Each of the 10 point defects in crystals that contain indium in the table was calculated with r2SCAN+D3(BJ) using VASP 6.6.1, and the columns give their change in volume per atom and distance to the site's neighbours.

| crystal | crystal structure | defect | change in volume (%) | mean distance to neighbours (Å) |
|---|---|---|---|---|
| Zn3In2S6 | P3m1 | Al-doped, cell of 33 atoms | 1.03 | 2.28 |
| In2CdSnO6 | P-3m1 | 12.5% Hg | 1.04 | 2.32 |
| InSe | P-6m2 | 25% Re | -9.86 | 2.41 |
| GaIn3TeSe3 | P3m1 | 16.7% Si | -1.95 | 2.49 |
| Al5InAs6 | P-3m1 | P-doped, cell of 36 atoms | -0.72 | 2.56 |
| InTe | R3m | As-doped, cell of 28 atoms | -2.33 | 2.62 |
| Ga2In4Sb3P3 | Pmm2 | 25% Cd | -1.29 | 2.79 |
| ZnIn2S4 | R3m | 25% Sb | 5.57 | 2.86 |
| GaInTe2 | P3m1 | 16.7% Br | -3.10 | 2.97 |
| In3Te4 | R-3m | Sn-doped, cell of 28 atoms | 0.65 | 3.06 |

The largest distance to the site's neighbours in the table belongs to Sn-doped In3Te4 (3.06 Å), the smallest to Al-doped Zn3In2S6 (2.28 Å). For these crystals, the change in volume per atom and the distance to the site's neighbours appear to be unrelated. The mean distance to the site's neighbours is 2.79 Å for the 4 crystals that contain tellurium and 2.54 Å for all other crystals in the table.